Listed below are the density, band gap and volume per atom of 8 crystals of space group Cmmm that contain oxygen. The values were calculated with the unnamed plane-wave code at the PBE+U level.

| crystal | density (g/cm³) | band gap (eV) | volume per atom (Å³) |
|---|---|---|---|
| Mg7ZnO8 | 3.9 | 3.833 | 9.694 |
| SrCaTi2O6 | 4.4 | 2.332 | 11.951 |
| SrCaZr2O6 | 4.9 | 3.275 | 13.840 |
| ZrGeO4 | 5.5 | 1.322 | 11.459 |
| NbMoO4 | 6.0 | 0.000 | 11.608 |
| SrCaHf2O6 | 7.1 | 3.690 | 13.664 |
| HfGeO4 | 7.7 | 1.500 | 11.331 |
| NbWO4 | 8.1 | 0.000 | 11.624 |

For the crystals considered here, band gap and volume per atom vary largely independently of each other.